### Band gaps of crystals of three elements

Here are 12 crystals of three elements together with their band gaps. These values are calculated, not measured: the method is rSCAN, and the program is VASP 6.6.1. Before these calculations, the crystal structures had been relaxed with r2SCAN. The mean atomic mass listed here follows from the formula and does not depend on the calculations.

| crystal | structure | mean atomic mass (u) | band gap (eV) |
|---|---|---|---|
| Mg3Se2S | P3m1 | 43.8 | 3.31 |
| Ta2Nb4O15 | Cm | 46.4 | 3.08 |
| Al3Sb2As | Imm2 | 66.6 | 1.31 |
| WTeO6 | P4cc | 50.9 | 0.95 |
| Sc5InN6 | C2/m | 35.3 | 0.79 |
| TaNbSe5 | Pmm2 | 95.5 | 0.76 |
| AlIn2As3 | P3m1 | 80.2 | 0.64 |
| BaBiO3 | C2/m | 78.9 | 0.28 |
| Ta2VN3 | P-6 | 75.8 | 0.00 |
| TaPdGe | P4/nmm | 120.0 | 0.00 |
| HfTiN | Pmn2_1 | 80.1 | 0.00 |
| Ta5VN6 | P-6 | 86.6 | 0.00 |

As a rule, a higher mean atomic mass tends to come with a smaller band gap in this table, though not in every case. An exception appears with TaNbSe5 and Ta2VN3. Although TaNbSe5 has the higher mean atomic mass (95.5 u against 75.8 u), its band gap of 0.76 eV is larger than the 0.00 eV of Ta2VN3. The 4 crystals that contain nitrogen have a mean band gap of 0.20 eV. For the others, the mean is 1.29 eV.